Using SevenNet at the SevenNet-0+D3(BJ) level, we calculated the mean nearest-neighbour distance and surface energy of 12 films that contain scandium. The table summarizes the results.

| crystal | crystal structure | film | mean nearest-neighbour distance (Å) | surface energy (J/m²) |
|---|---|---|---|---|
| Sc2Si2O7(110) | C2/m | 5.1 Å | 1.7143 | 1.222 |
| ScVO4(001) | I4_1/a | 5.3 Å | 1.8069 | 0.687 |
| ScAl3N4(11-20) | P3m1 | 4.8 Å | 1.8559 | 2.146 |
| ScNbO4(001) | P2/c | 10.1 Å | 1.9400 | 1.416 |
| ScAl5N6(010) | C2/m | 13.2 Å | 1.9706 | 4.035 |
| Sc3Al2N5(110) | C2/m | 11.6 Å | 2.0129 | 2.824 |
| Sc4InN5(010) | Immm | 4.6 Å | 2.1419 | 1.440 |
| Sc3InN4(100) | I4/mmm | 4.5 Å | 2.1426 | 1.433 |
| Sc2GaN3(010) | Immm | 8.9 Å | 2.1562 | 1.494 |
| YScN2(110) | P4/mmm | 11.7 Å | 2.2755 | 1.391 |
| ScCuS2(11-20) | P3m1 | 3.8 Å | 2.2998 | 0.793 |
| ScNiSb(110) | half-Heusler | 6.4 Å | 2.5456 | 1.551 |

The largest mean nearest-neighbour distance belongs to ScNiSb(110) (2.5456 Å), the smallest to Sc2Si2O7(110) (1.7143 Å). The mean nearest-neighbour distance varies without a discernible dependence on the surface energy.